For 10 crystals of space group P4/mmm that contain palladium, the table lists minimum optical phonon frequency, elastic constant C44, elastic constant C33 and bulk modulus. These are calculated values, obtained with PET-OMat-S in UPET.

| crystal | min. optical phonon at Γ (cm⁻¹) | C44 (GPa) | C33 (GPa) | bulk modulus (GPa) |
|---|---|---|---|---|
| InPd2Sn | 34.94 | 22 | 116.0 | 99.98 |
| Ti6PdPt | 70.99 | 21 | 142.9 | 126.21 |
| MnFePd2 | 112.48 | 80 | 178.9 | 125.16 |
| Fe2CoPd5 | 72.73 | 100 | 203.0 | 145.80 |
| FeCo2Pd | 119.51 | 115 | 211.7 | 169.34 |
| FeNi2Pd | 145.89 | 118 | 231.4 | 167.53 |
| ScTaPd6 | 99.46 | 102 | 239.7 | 164.13 |
| FePdPt2 | 100.43 | 97 | 251.6 | 183.42 |
| PdPtW6 | 98.41 | 168 | 314.1 | 255.69 |
| PdMoSi2 | −38.17 | 16 | 314.3 | 169.97 |

- FeNi2Pd has the highest minimum optical phonon frequency in the table, at 145.89 cm⁻¹, and PdMoSi2 the lowest, at −38.17 cm⁻¹.
- On the whole, crystals with a higher minimum optical phonon frequency also have a higher elastic constant C44, though not without exceptions.
- MnFePd2 goes against this: its minimum optical phonon frequency is higher than that of PdPtW6 (112.48 cm⁻¹ against 98.41 cm⁻¹), yet its elastic constant C44 is lower (80 GPa against 168 GPa).
- The 5 crystals that contain iron have a mean minimum optical phonon frequency of 110.21 cm⁻¹, compared with 53.13 cm⁻¹ for the rest.
- ScTaPd6 and PdPtW6 have almost the same minimum optical phonon frequency (99.46 cm⁻¹ and 98.41 cm⁻¹), but their elastic constant C44 differs clearly (102 GPa against 168 GPa).

If you spot a minus sign among the phonon frequencies, that mode is imaginary, and it shows the structure is unstable in the form we've modelled.